### Computed density and volume per atom in crystals of four elements

Here we consider 11 crystals of four elements and report their density and volume per atom, which were calculated at the PBEsol level with the unnamed plane-wave code.

```
crystal     structure  density (g/cm³)  volume per atom (Å³)
FePdSn3Pb          C2             10.0                 20.10
ZrWSiGe          Pmm2              9.4                 16.65
HfTi2TaO8        Cmm2              7.2                 11.27
Ce2NbVO8          I-4              6.0                 12.76
Na2ZnHgAs2      P-4m2              5.9                 21.77
NiCuSeS          P3m1              5.8                 16.60
Mg2CdCu3O6        R32              5.4                 11.47
ZnCdSeS           R3m              5.1                 23.42
Zn2CuAs2O8        P-1              5.0                 12.04
Ga5As2P2N         R3m              4.9                 19.29
AlGa2AsP4       P-4m2              3.6                 21.24
```

In terms of density, the table spans from AlGa2AsP4, at 3.6 g/cm³, up to FePdSn3Pb, at 10.0 g/cm³. Within this table, the volume per atom and the density show no clear relation to each other. For any crystal, dividing the mean atomic mass in u by the volume per atom in Å³ gives the density, which becomes g/cm³ after multiplication by 1.6605.